**Table of distance to the site's neighbours and change in volume per atom for point defects in crystals that contain cadmium**

Using VASP 6.6.1, I obtained the distance to the site's neighbours and change in volume per atom of 9 point defects in crystals that contain cadmium at the PBEsol level. These calculated values are listed in the table.

```
crystal,crystal structure,defect,mean distance to neighbours (Å),change in volume (%)
Cd,hcp,6.25% Al,2.933,-1.961
ZnCdO2,Cm,11.1% Ga,1.879,-1.788
ZnCd5Te5Se,P3m1,"As-doped, cell of 36 atoms",2.571,-1.481
ZnCdTe2,P3m1,"Al-doped, cell of 32 atoms",2.668,-0.141
CdO,Cmc2_1,"12.5% In, +1% biaxial strain in the (11-20) plane",2.101,-0.032
SrCd,CsCl type,12.5% In,3.445,0.101
Cd3Hg2Te3Se2,R3m,"Bi-doped, cell of 30 atoms",2.812,0.264
Cd2HgTe3,P3m1,"Tl-doped, cell of 24 atoms",2.983,1.950
Al2CdS4,spinel,25% Mg,2.539,2.264
```

Of the crystals in the table, Al2CdS4 with 25% Mg has the largest change in volume per atom, 2.264 %, and Cd with 6.25% Al has the smallest, -1.961 %. Across this set, the distance to the site's neighbours does not follow the change in volume per atom in any clear way. Averaged over the 3 crystals that contain zinc, the change in volume per atom is -1.137 %. For the other crystals the mean is 0.431 %.